The density of states near the Fermi level, outward shift of the neighbours and maximum shift of a host atom shown for these 9 point defects in crystals that contain ruthenium come from PBEsol calculations run in VASP 6.6.1.

| crystal | crystal structure | defect | DOS within 0.4 eV of the Fermi level (states/eV per atom) | mean outward shift of neighbours (Å) | max. shift of a host atom (Å) |
|---|---|---|---|---|---|
| RuC2 | Pmmn | Ru vacancy, cell of 23 atoms | 0.5 | 0.33 | 0.360 |
| RuPbO4 | P-42_1m | Ru vacancy, cell of 23 atoms | 0.4 | 0.25 | 0.806 |
| Ti2TaNbRu4 | R-3m | Ru-on-Ta antisite, cell of 32 atoms | 0.8 | 0.11 | 0.200 |
| Ru6WMo | P-6m2 | W-on-Ru antisite (site 2 of 2), cell of 24 atoms | 0.9 | 0.02 | 0.098 |
| PtRu2 | R32 | Ru vacancy (next to 4 Pt and 8 Ru), cell of 23 atoms | 1.1 | −0.01 | 0.065 |
| Al4NiRhRu2 | Pmm2 | Al vacancy (next to 6 Al, 2 Rh and 6 Ru), cell of 31 atoms | 0.5 | −0.02 | 0.065 |
| Ni3PdRu4Si4 | Pm | Si vacancy (next to 6 Ni, 1 Pd and 2 Ru), cell of 23 atoms | 0.9 | −0.03 | 0.161 |
| PtRu3 | Cu3Au type | Pt vacancy, cell of 31 atoms | 1.1 | −0.04 | 0.039 |
| NbRuO4 | Cmmm | O vacancy (next to 1 Nb and 2 Ru), cell of 23 atoms | 0.6 | −0.38 | 0.653 |

Where the maximum shift of a host atom is larger, the density of states near the Fermi level is usually lower. Compared with the Al vacancy in Al4NiRhRu2, the Ru-on-Ta antisite in Ti2TaNbRu4 has the larger maximum shift of a host atom (0.200 Å against 0.065 Å) and still the higher density of states near the Fermi level (0.8 states/eV per atom against 0.5 states/eV per atom).